Here are the density, formation energy and volume per atom of 15 crystals of space group P3m1, as obtained from rVV10 calculations with VASP. The mean atomic mass is not a calculated result. It follows directly from the chemical formula.

| crystal | density (g/cm³) | mean atomic mass (u) | formation energy (eV/atom) | volume per atom (Å³) |
|---|---|---|---|---|
| HfZnGe2O5 | 5.721 | 52.1 | -1.9043 | 15.130 |
| Mo2TeS3 | 5.667 | 69.3 | -0.7124 | 20.299 |
| Sc2GeSb2Te7 | 5.660 | 108.3 | -0.5482 | 31.762 |
| GaIn3Se3S | 4.928 | 85.4 | -0.5113 | 28.773 |
| NbWTeSe3 | 7.544 | 106.9 | -0.4699 | 23.525 |
| GeBi2Sb2Se7 | 6.299 | 107.2 | -0.3108 | 28.270 |
| B2PN | 3.083 | 16.7 | -0.2720 | 8.967 |
| WMo3Te6Se2 | 7.611 | 116.3 | -0.2103 | 25.367 |
| Ga2PN | 4.664 | 46.1 | -0.2046 | 16.417 |
| InGe2SbTe5 | 6.032 | 113.3 | -0.1369 | 31.192 |
| Si3SnPbC3 | 5.913 | 55.8 | 0.0194 | 15.662 |
| MoSnTe4 | 6.671 | 120.8 | 0.0570 | 30.079 |
| Re4Te5S3 | 8.971 | 123.3 | 0.0741 | 22.813 |
| TaSi4Ge2C3 | 5.351 | 47.5 | 0.1307 | 14.729 |
| GeSnPb3C3 | 7.914 | 106.1 | 1.1377 | 22.266 |

Of all entries, Sc2GeSb2Te7 has the largest volume per atom (31.762 Å³), while the volume per atom of B2PN is smallest (8.967 Å³). There is a tendency for the mean atomic mass to be higher where the volume per atom is larger. An exception to this is Sc2GeSb2Te7 compared with Re4Te5S3. Its volume per atom is larger (31.762 Å³ against 22.813 Å³), and still its mean atomic mass (108.3 u) is lower than that of Re4Te5S3 (123.3 u). Split the table into the 3 crystals that contain antimony and the others: the mean volume per atom is 30.408 Å³ for the first group and 20.336 Å³ for the second.